Using VASP with PBE, we computed the formation energy and minimum direct gap of 10 crystals that contain zinc. The table summarizes the results. The mean atomic mass is not a calculated result but follows from the formula.

```
crystal       structure  formation energy (eV/atom)  minimum direct gap (eV)  mean atomic mass (u)
Zn3Cd3Te4Se2       P3m1                     -0.4905                     0.18                 100.1
Zn6CdTe5Se2         R3m                     -0.4969                     0.19                  92.9
Mg2Zn3Te5           R3m                     -0.6117                     1.23                  88.3
Zn2CdHg2S5         Imm2                     -0.4788                     0.55                  80.5
Zn2CdSeS2          Imm2                     -0.7039                     1.15                  64.4
CaZnIN              R3m                     -0.5653                     0.21                  61.6
ZnAlTlO4            R3m                     -1.6728                     0.88                  51.5
ZnO            wurtzite                     -1.4371                     0.72                  40.7
MgZn3O4            Pmm2                     -1.7377                     1.17                  35.6
MgZnGe2O6        Pmc2_1                     -1.7482                     2.28                  33.1
```

The largest minimum direct gap in the table belongs to MgZnGe2O6 (2.28 eV), the smallest to Zn3Cd3Te4Se2 (0.18 eV). On the whole, entries whose minimum direct gap is larger show a lower formation energy. Mg2Zn3Te5 runs against this trend: its minimum direct gap is larger than that of ZnAlTlO4 (1.23 eV against 0.88 eV), yet its formation energy, at -0.6117 eV/atom, is higher than the -1.6728 eV/atom of ZnAlTlO4. For Zn2CdSeS2 and MgZn3O4, the minimum direct gap barely differs (1.15 eV, 1.17 eV), while the formation energy does (-0.7039 eV/atom, -1.7377 eV/atom).